We report the density and mean nearest-neighbour distance of 10 crystals of two elements. All values were computed with EAM in LAMMPS 22 Jul 2025.

| crystal | density (g/cm³) | mean nearest-neighbour distance (Å) |
|---|---|---|
| Al5Ag (Pmmm) | 4.0 | 2.85 |
| NiAg3 (Cmmm) | 10.0 | 2.82 |
| CoAg3 (P-6m2) | 10.1 | 2.72 |
| Cu5Pt (C2/m) | 12.1 | 2.53 |
| Ta2Cu3 (I4/mmm) | 13.4 | 2.61 |
| WMo (CsCl type) | 14.6 | 2.74 |
| TiW6 (C2/m) | 16.9 | 2.72 |
| Ta5W3 (Cmm2) | 17.7 | 2.78 |
| Au7Pt (Fm-3m) | 19.5 | 2.87 |
| AuPt2 (CdI2 type) | 20.6 | 2.76 |

The density and the mean nearest-neighbour distance show no clear relation in this table. The mean nearest-neighbour distance reaches its maximum of 2.87 Å for Au7Pt. Its minimum, 2.53 Å, belongs to Cu5Pt.